Calculations with r2SCAN in VASP gave the maximum gap near the Fermi level and maximum atomic spin moment shown here. The set covers 10 point defects in crystals that contain carbon.

| crystal | crystal structure | defect | max. gap near the Fermi level (eV) | max. spin moment of an atom (μB) |
|---|---|---|---|---|
| B4C | R-3m | B vacancy (next to 5 B and 1 C), cell of 59 atoms | 0.439 | 0.15 |
| C | – | 3.12% Li, sheet | 0.511 | 0.48 |
| GeC | zinc blende | C vacancy, cell of 31 atoms | 0.930 | 0.19 |
| LiC | Immm | close pair of B dopants, cell of 32 atoms | 1.105 | 0.46 |
| SiC | wurtzite | 2.78% Au | 1.167 | 0.59 |
| ZnCdC2O6 | R-3 | C vacancy, cell of 39 atoms | 1.809 | 1.04 |
| MgCN2 | P6_3/mmc | Au-doped, cell of 72 atoms | 2.061 | 0.42 |
| ZnCO3 | R-3c | C vacancy, cell of 39 atoms | 2.530 | 1.03 |
| CaH2CClO3 | C2/m | Sc-doped, cell of 32 atoms | 3.161 | 0.15 |
| Na2CO3 | C2/m | 25% B | 4.430 | 0.31 |

The maximum gap near the Fermi level and the maximum atomic spin moment show no clear relation in this table.